# Calculated extinction coefficient at 589 nm and refractive index at 589 nm of crystals that contain silicon

The table below lists the extinction coefficient at 589 nm and refractive index at 589 nm of 7 crystals that contain silicon, all calculated with r2SCAN+D3(BJ) in VASP.

| crystal | extinction coefficient at 589 nm | refractive index at 589 nm |
|---|---|---|
| SiTe2 (CdI2 type) | 1.72 | 3.5 |
| SiS2 (CdI2 type) | 0.00 | 2.8 |
| SiSbTe2S (P1) | 1.64 | 4.4 |
| Si2Sb2TeS5 (P1) | 0.68 | 4.1 |
| SiSe2 (CdI2 type) | 0.32 | 3.4 |
| SiSbTe3 (R-3) | 1.86 | 4.6 |
| SiO2 (CdI2 type) | 0.00 | 1.7 |

Taking the 4 crystals that contain tellurium as one group, we find a mean extinction coefficient at 589 nm of 1.48, and for all other crystals 0.11. There is a general tendency for the refractive index at 589 nm to be higher in crystals whose extinction coefficient at 589 nm is higher, even if not every pair follows it. SiTe2 and SiSbTe2S go against this tendency. SiTe2 has the higher extinction coefficient at 589 nm (1.72 against 1.64), yet its refractive index at 589 nm is lower: 3.5 against 4.4.